# Computed distance to the site's neighbours, change in volume per atom and maximum gap near the Fermi level for point defects in crystals that contain tellurium

Below are 12 point defects in crystals that contain tellurium with their distance to the site's neighbours, change in volume per atom and maximum gap near the Fermi level. The values come from calculations with PBEsol, run in VASP 6.6.1.

```
crystal     crystal structure                      defect  mean distance to neighbours (Å)  change in volume (%)  max. gap near the Fermi level (eV)
ZnTe                   P6_222                    8.33% Bi                             2.66                 0.467                               0.203
Cd4TeSe3                 Pmm2                    6.25% Al                             2.45                -0.499                               0.287
ZnCd6Te7                   Cm                    16.7% In                             2.92                 2.746                               0.350
Mg7CdTe2S6               P3m1                    4.76% Au                             2.64                -0.634                               0.381
Zn3CdTeS3                P3m1  Se-doped, cell of 32 atoms                             2.44                -1.493                               0.393
ZnCd3Te4                P-43m  Ga-doped, cell of 32 atoms                             2.76                 1.360                               0.515
MgCd4Te4Se                 Cm                    8.33% Sb                             2.75                -0.214                               0.668
Zn2TeSe                    Pm  Br-doped, cell of 24 atoms                             2.68                 0.860                               0.718
Mg2ZnCdTe4                 Cm                    12.5% In                             2.92                 1.143                               0.762
K4TeSe                   R-3m                       25% I                             3.66                 5.185                               1.768
MgTe                 wurtzite  Br-doped, cell of 36 atoms                             2.80                 0.176                               2.063
K9Te3H2F                P-3m1  Sb-doped, cell of 30 atoms                             3.75                 0.744                               2.281
```

Most pairs of crystals follow one pattern. The one with the larger distance to the site's neighbours also has the larger maximum gap near the Fermi level. Not every pair fits. For ZnCd6Te7 with 16.7% In the distance to the site's neighbours is 2.92 Å, for Br-doped Zn2TeSe it is 2.68 Å, so ZnCd6Te7 with 16.7% In has the larger distance to the site's neighbours. Its maximum gap near the Fermi level, 0.350 eV, is still smaller than that of Br-doped Zn2TeSe, 0.718 eV. ZnTe with 8.33% Bi against Se-doped Zn3CdTeS3 is a further exception. For ZnTe with 8.33% Bi the distance to the site's neighbours is 2.66 Å, for Se-doped Zn3CdTeS3 it is 2.44 Å, so ZnTe with 8.33% Bi has the larger distance to the site's neighbours. The maximum gap near the Fermi level of ZnTe with 8.33% Bi is 0.203 eV, which is smaller than 0.393 eV. The maximum gap near the Fermi level is largest for Sb-doped K9Te3H2F (2.281 eV) and smallest for ZnTe with 8.33% Bi (0.203 eV).